## Computed values of Fermi velocity and net spin moment per atom: crystals that contain zinc

The table lists Fermi velocity and net spin moment per atom for 12 crystals that contain zinc, calculated with PBEsol in VASP.

| crystal | structure | mean Fermi velocity (×10⁵ m/s) | net moment per atom (μB) |
|---|---|---|---|
| GdZnSi | P-6m2 | 4.714 | 2.4 |
| Mn3Zn | I4/mmm | 2.972 | 0.5 |
| MnZnSe2 | P-6m2 | 2.827 | 1.2 |
| ErYZnCd | F-43m | 1.594 | 0.6 |
| ZnCoO2 | R-3m | 1.384 | 0.8 |
| ZnNiPd2 | Pmm2 | 2.656 | 0.1 |
| Mn2ZnAl | P4/mmm | 3.665 | 1.3 |
| MnZnTe2 | P-3m1 | 4.126 | 1.1 |
| ZnFe2Ni | P4/mmm | 3.720 | 1.3 |
| ZnCrSe2 | P3m1 | 3.012 | 1.0 |
| ZnFeO2 | P-6m2 | 1.727 | 1.0 |
| MnZnO2 | P-6m2 | 3.325 | 1.2 |

The table shows a tendency for the net spin moment per atom to be larger in crystals whose Fermi velocity is higher. An exception is Mn3Zn: its Fermi velocity is higher than that of ZnFeO2 (2.972 ×10⁵ m/s against 1.727 ×10⁵ m/s), but its net spin moment per atom is smaller (0.5 μB against 1.0 μB). A further exception is ZnNiPd2: its Fermi velocity is higher than that of ZnCoO2 (2.656 ×10⁵ m/s against 1.384 ×10⁵ m/s), yet its net spin moment per atom is smaller (0.1 μB against 0.8 μB). The largest net spin moment per atom in the table belongs to GdZnSi (2.4 μB), the smallest net spin moment per atom to ZnNiPd2 (0.1 μB).